None of the values in this table are measured. The mean nearest-neighbour distance, formation energy and minimum direct gap of these 7 crystals that contain carbon come from r2SCAN+D3(BJ) calculations carried out in the unnamed plane-wave code.

```
crystal    structure  mean nearest-neighbour distance (Å)  formation energy (eV/atom)  minimum direct gap (eV)
H3Se2C4NO        P-1                               1.3201                     -0.0978                    0.876
Te2C            R-3c                               1.9038                      1.1307                    1.352
H8SeC9        P2_1/c                               1.1990                     -0.0475                    2.723
CO2             R-3c                               1.1601                     -1.3980                    7.437
H8C9S         P2_1/c                               1.1909                     -0.0841                    2.890
Se2C            R-3c                               1.6911                      0.6697                    2.506
H8C9O         P2_1/c                               1.1682                     -0.1485                    2.955
```

Of all the crystals listed, Te2C has the largest mean nearest-neighbour distance (1.9038 Å) and CO2 the smallest (1.1601 Å). As a rule, the crystals with a larger minimum direct gap have a smaller mean nearest-neighbour distance, though the rule is not strict. A counterexample is Te2C, which has a larger minimum direct gap than H3Se2C4NO (1.352 eV against 0.876 eV) and still a mean nearest-neighbour distance that is larger (1.9038 Å against 1.3201 Å).